Values of mean nearest-neighbour distance, elastic constant C33 and elastic constant C44 for crystals of space group P-62m

This table covers 12 crystals of space group P-62m. For each crystal it gives mean nearest-neighbour distance, elastic constant C33 and elastic constant C44, as calculated with PBE in the unnamed code.

| crystal | mean nearest-neighbour distance (Å) | C33 (GPa) | C44 (GPa) |
|---|---|---|---|
| Ta2WN3 | 2.063 | 602 | 149.23 |
| TaNb5N6 | 2.230 | 771 | 217.39 |
| ZrHf5N6 | 2.271 | 534 | 119.09 |
| Ni6Sn2C | 2.276 | 202 | 70.42 |
| PdPtSi | 2.458 | 216 | 89.39 |
| AlNi6Sn2 | 2.458 | 156 | 45.28 |
| MgCuP | 2.496 | 181 | 34.18 |
| LiMgP | 2.563 | 149 | 33.54 |
| Zr12MnNiTe4 | 2.812 | 176 | 69.38 |
| LaMgGa | 3.032 | 88 | 46.75 |
| LaInAu | 3.038 | 99 | 38.74 |
| LaMgTl | 3.154 | 82 | 41.81 |

The mean nearest-neighbour distance is largest for LaMgTl (3.154 Å). It is smallest for Ta2WN3 (2.063 Å). The table shows a tendency. As the elastic constant C33 grows, the mean nearest-neighbour distance mostly falls. The tendency fails for MgCuP and AlNi6Sn2. The elastic constant C33 is 181 GPa for MgCuP and 156 GPa for AlNi6Sn2. The mean nearest-neighbour distance is 2.496 Å for MgCuP and 2.458 Å for AlNi6Sn2, so that of MgCuP is larger.